# A table of elastic constant C44 and product of resistivity and mean free path for crystals of space group I-4m2

Here we look at 9 crystals of space group I-4m2. Their elastic constant C44 and product of resistivity and mean free path, given in the table, come from calculations with PBEsol carried out in the unnamed plane-wave code.

```
crystal    C44 (GPa)  resistivity × mean free path (×10⁻¹⁶ Ω m²)
TiPtRuSi2      38.87                                        12.3
AlCuPt2        41.09                                        10.6
BaMgAl3        46.32                                        21.7
TiGaAgRu       63.66                                        11.2
HfPdRuSi2      74.22                                        12.7
Cu2AgRu        78.81                                        13.6
ZrPtRuSi2      79.38                                        12.9
CoNiCuMo      118.46                                         9.5
TiAgRu2       132.40                                        11.4
```

The product of resistivity and mean free path ranges from 9.5 ×10⁻¹⁶ Ω m² for CoNiCuMo up to 21.7 ×10⁻¹⁶ Ω m² for BaMgAl3. In this set of crystals, knowing the elastic constant C44 tells us little about the product of resistivity and mean free path.